We calculated the minimum optical phonon frequency and mean nearest-neighbour distance of 14 crystals with the half-Heusler structure with LDA, using SIESTA. The results are collected in the table.

```
crystal  min. optical phonon at Γ (cm⁻¹)  mean nearest-neighbour distance (Å)
InIrP                                 98                                 2.61
InTlPt                               118                                 2.78
YPtSb                                142                                 2.81
ScPtSb                               165                                 2.72
HfIrSb                               168                                 2.70
MgCuSb                               176                                 2.66
AlCuPt                               181                                 2.45
ScNiBi                               192                                 2.65
TiIrSb                               202                                 2.63
ScNiSb                               216                                 2.59
TiPdGe                               219                                 2.53
ScNiAs                               221                                 2.47
ScNiP                                267                                 2.41
LiAlSi                               366                                 2.54
```

In most cases, the crystals with a larger mean nearest-neighbour distance are those with a lower minimum optical phonon frequency. The tendency does not hold for HfIrSb and InIrP. With 2.70 Å against 2.61 Å, HfIrSb has the larger mean nearest-neighbour distance, but with 168 cm⁻¹ against 98 cm⁻¹, its minimum optical phonon frequency is higher. The minimum optical phonon frequency falls throughout the series ScNiP 267 cm⁻¹, ScNiAs 221 cm⁻¹, ScNiSb 216 cm⁻¹, ScNiBi 192 cm⁻¹, in which one element is taken from one row further down the same group each time.